The table lists the mean nearest-neighbour distance and surface energy of 10 films with (11-20) faces that contain nitrogen, calculated with PET-OMAD-S in UPET 0.3.1.

| crystal | crystal structure | film | mean nearest-neighbour distance (Å) | surface energy (J/m²) |
|---|---|---|---|---|
| Ba2N(11-20) | R-3m | 9.9 Å | 2.53 | 0.2 |
| In2PN(11-20) | R3m | 7.6 Å | 2.22 | 0.6 |
| Ti2NCl(11-20) | P-6m2 | 6.0 Å | 2.12 | 1.2 |
| InN(11-20) | wurtzite | 9.0 Å | 2.11 | 1.4 |
| TaN(11-20) | WC type | 4.4 Å | 2.08 | 3.1 |
| Hf2AgN3(11-20) | R-3m | 8.2 Å | 2.05 | 2.0 |
| HfVN2(11-20) | P-6m2 | 8.9 Å | 2.03 | 2.4 |
| VMoN2(11-20) | P-6m2 | 6.9 Å | 2.01 | 2.6 |
| GaAlN2(11-20) | R-3m | 7.3 Å | 1.99 | 2.6 |
| TaWN2(11-20) | P3m1 | 7.6 Å | 1.98 | 1.5 |

For most pairs of crystals in the table, the one with the larger mean nearest-neighbour distance has the lower surface energy. Compared with TaWN2(11-20), TaN(11-20) has a larger mean nearest-neighbour distance (2.08 Å against 1.98 Å) and nevertheless a higher surface energy (3.1 J/m² against 1.5 J/m²).